The following table reports calculated effective electron mass and birefringence for 6 crystals of four elements, obtained with PBEsol in Quantum ESPRESSO. The crystal structures used in these calculations had been relaxed beforehand with PBE.

```
crystal    structure  electron mass (mₑ)  birefringence, extraordinary less ordinary index
CsRbGeF6       F-43m                 0.7                                              0.00
KAgSiF6        F-43m                 0.6                                              0.00
KAgSnF6        F-43m                 0.5                                              0.00
CsRbICl         P4mm                 0.4                                             -0.01
NaLiPtH4       I-4m2                 0.5                                             -0.04
Na2MgC2O6        R-3                 1.1                                             -0.17
```

Averaged over the 3 crystals that contain fluorine, the birefringence is 0.00, against -0.07 for the others. The birefringence does not follow the effective electron mass in any clear way across the table.